The table lists the calculated gap between filled and empty levels and distance to the site's neighbours of 10 palladium-doped crystals, obtained at the PBEsol level with the unnamed plane-wave code.

```
crystal    crystal structure                      defect  gap between filled and empty levels (eV)  mean distance to neighbours (Å)
K2PtCl4               P4/mmm  Pd-doped, cell of 28 atoms                                      1.48                            2.295
ZrHfSi2O8                 Cm  Pd-doped, cell of 36 atoms                                      1.76                            1.968
PtS                 P4_2/mmc  Pd-doped, cell of 32 atoms                                      0.43                            2.312
CuSbS2                  Pnma  Pd-doped, cell of 32 atoms                                      0.00                            2.370
KY2CuS4                 Cmcm  Pd-doped, cell of 32 atoms                                      0.00                            2.408
ZnSnP2                 I-42d  Pd-doped, cell of 32 atoms                                      0.00                            2.317
Cu2ZnSnS4              I-42m  Pd-doped, cell of 40 atoms                                      0.00                            2.356
SnS2                   Fd-3m  Pd-doped, cell of 24 atoms                                      1.00                            2.388
Bi2SeO2               I4/mmm  Pd-doped, cell of 25 atoms                                      0.00                            2.517
CdSiP2                 I-42d  Pd-doped, cell of 40 atoms                                      0.34                            2.354
```

Although the distance to the site's neighbours of Pd-doped CuSbS2 (2.370 Å) was close to that of Pd-doped SnS2 (2.388 Å), their gaps between filled and empty levels differed markedly, at 0.00 eV and 1.00 eV. Where the distance to the site's neighbours was larger, the gap between filled and empty levels was usually smaller. The tendency did not hold for Pd-doped SnS2 and Pd-doped ZnSnP2. Although Pd-doped SnS2 had the larger distance to the site's neighbours, 2.388 Å against 2.317 Å, its gap between filled and empty levels was larger (1.00 eV against 0.00 eV). The 3 crystals that contain copper had a mean gap between filled and empty levels of 0.00 eV, the rest one of 0.72 eV.